## Point defects in crystals that contain sulfur: change in volume per atom and distance to the site's neighbours

The table lists the change in volume per atom and distance to the site's neighbours of 8 point defects in crystals that contain sulfur. All values were calculated with PBE+D3(BJ) in VASP.

```
crystal    crystal structure                                                                defect  change in volume (%)  mean distance to neighbours (Å)
W3MoS8                  Pmm2                                            Sb-doped, cell of 24 atoms                   2.5                            2.774
TiSnS4                 P-3m1  Bi-doped, −1.2% biaxial strain in the (0001) plane, cell of 24 atoms                   1.5                            2.989
WSeS                  P6_3mc                                            Sb-doped, cell of 24 atoms                   1.0                            2.778
HfSeS                  P-3m1                                            Sn-doped, cell of 36 atoms                   0.9                            2.714
MoTeS                  P-3m1   N-doped, −0.8% biaxial strain in the (0001) plane, cell of 24 atoms                  -0.3                            1.994
W2SeS3                  P3m1                                                               16.7% P                  -0.5                            2.413
Mo2TeSe2S               P3m1                                                                25% As                  -1.4                            2.560
Sn3SeS5                   Cm                                                                10% As                  -2.4                            2.707
```

Sort the crystals by change in volume per atom. The distance to the site's neighbours then mostly grows as well. So a larger change in volume per atom tends to mean a larger distance to the site's neighbours. Compare N-doped MoTeS and Sn3SeS5 with 10% As. The change in volume per atom is larger for N-doped MoTeS, -0.3 % against -2.4 %. Still, the distance to the site's neighbours of N-doped MoTeS is smaller, 1.994 Å against 2.707 Å. Of all the crystals, Bi-doped TiSnS4 has the largest distance to the site's neighbours. It is 2.989 Å. At the other end stands N-doped MoTeS, with 1.994 Å.